This table gives calculated values of the formation energy, Young's modulus and mean nearest-neighbour distance for 8 crystals that contain hydrogen. The calculations used PET-OMat-S as implemented in UPET 0.3.1.

```
crystal,formation energy (eV/atom),Young's modulus (GPa),mean nearest-neighbour distance (Å)
CoNi3H4 (Pm-3m),-0.012,160.57,1.86
Ti4HCl (P2/m),-0.304,106.18,2.27
BaScSiH (P-6m2),-0.440,64.94,2.54
Na3As2PH18 (P-3m1),0.191,19.14,1.70
TaVH (Cm),-0.139,117.29,1.85
FeHSe2 (Pnnm),-0.116,170.59,1.88
LiNi2Ag3H4 (Amm2),0.071,68.48,1.80
LaCeH6 (R-3m),-0.543,67.79,2.36
```

The highest formation energy in the table belongs to Na3As2PH18 (0.191 eV/atom), the lowest to LaCeH6 (-0.543 eV/atom). Crystals with a larger mean nearest-neighbour distance tend to have a lower formation energy. CoNi3H4 and TaVH go against this tendency. The mean nearest-neighbour distance of CoNi3H4 is larger (1.86 Å against 1.85 Å), while its formation energy is higher: -0.012 eV/atom against -0.139 eV/atom.